We start from a table of 10 crystals of space group R3m that contain arsenic. For each one it gives the elastic constant C12, shear modulus and elastic constant C44, as calculated with PET-OMAD-S in UPET 0.3.1.

```
crystal,C12 (GPa),shear modulus (GPa),C44 (GPa)
LuYBiAs,36.6,28.18,49
Ga7AsN6,88.5,58.86,48
Al7SbAs6,40.5,34.26,31
Al3InBAs5,47.6,34.57,30
Al4SbAs2P,43.3,33.27,30
Ga2In3As3P2,40.1,30.43,26
Al2In2SbAs3,34.5,27.82,24
Ga2In5As6N,41.8,26.80,23
ZnIn4As4S,38.5,24.08,21
CsLaAsCl,19.4,13.28,12
```

- In this set, no crystal has an elastic constant C12 above that of Ga7AsN6 (88.5 GPa), and none has one below that of CsLaAsCl (19.4 GPa).
- On the whole, a higher shear modulus goes with a higher elastic constant C12 in this table.
- Not every pair follows this. Although LuYBiAs has a higher shear modulus than Ga2In5As6N (28.18 GPa against 26.80 GPa), its elastic constant C12 is lower (36.6 GPa against 41.8 GPa).